# Band gaps of crystals of space group R3m

In this section we look at 18 crystals of space group R3m, whose band gaps were calculated with PBE in FLEUR and are given in the table below. The crystal structures used here had been relaxed beforehand with PBEsol. The mean atomic mass listed in the table follows from the formula of each crystal and does not depend on the calculations. Whether all of these crystals can be made is not something calculations of this kind reveal, and some exist only on paper.

| crystal | mean atomic mass (u) | band gap (eV) |
|---|---|---|
| GaInN2 | 53.14 | 0.26 |
| Ga2PN | 46.11 | 0.00 |
| SiC | 20.05 | 1.95 |
| GaBSbAs | 69.30 | 0.66 |
| Al2PN | 24.74 | 0.00 |
| Y2ScAlN4 | 38.22 | 0.24 |
| TiNbAsC | 56.93 | 0.00 |
| GePb4Te4Se | 149.08 | 0.50 |
| SiSn | 73.40 | 0.42 |
| TiTaVC2 | 60.76 | 0.00 |
| Ga2AsN | 57.09 | 0.00 |
| YScGaInN4 | 46.80 | 1.01 |
| Y2Pt2BiSb | 149.79 | 0.00 |
| CuBiTe2 | 131.93 | 0.00 |
| AlBAs2 | 46.91 | 0.44 |
| B2PN | 16.65 | 0.22 |
| ZnHgS2 | 82.52 | 0.46 |
| Li4ZnAg2Ge | 47.69 | 0.00 |

Comparing the mean atomic mass with the band gap, we find no clear pattern connecting the two for these crystals. With 46.11 u and 46.80 u, Ga2PN and YScGaInN4 hardly differ in mean atomic mass, and yet the band gap of Ga2PN, 0.00 eV, is clearly distinct from that of YScGaInN4, 1.01 eV.